Calculations with PET-OMat-S, carried out in UPET 0.3.1, provided the volume per atom, elastic constant C11 and elastic constant C12 of the 7 crystals that contain copper given in the table.

```
crystal               volume per atom (Å³)  C11 (GPa)  C12 (GPa)
NaLi2HfCuSe4 (P-42m)                26.525      42.56         13
CuSbS2 (P3m1)                       22.494      56.37         38
Ba2CuSe3 (P-6)                      40.491      40.61         49
CuSe (zinc blende)                  20.714      76.92         68
Al5Cu3Pt2 (P4/mmm)                  13.972     137.55        132
CuIr (R-3m)                         13.445     423.52        177
TiCuPtW (P4mm)                      14.929     175.17        239
```

With 423.52 GPa, CuIr has the highest elastic constant C11 of all crystals in the table, whereas the elastic constant C11 of Ba2CuSe3 is lowest, at 40.61 GPa. The elastic constants C11 and volumes per atom in the table are broadly anticorrelated: crystals with a higher elastic constant C11 mostly show a smaller volume per atom. An exception to this trend is TiCuPtW: its elastic constant C11 is higher than that of Al5Cu3Pt2 (175.17 GPa vs 137.55 GPa), yet its volume per atom is larger (14.929 Å³ vs 13.972 Å³). Averaged over the 3 crystals that contain selenium, the elastic constant C11 is 53.36 GPa. For the other crystals, the average is 198.15 GPa.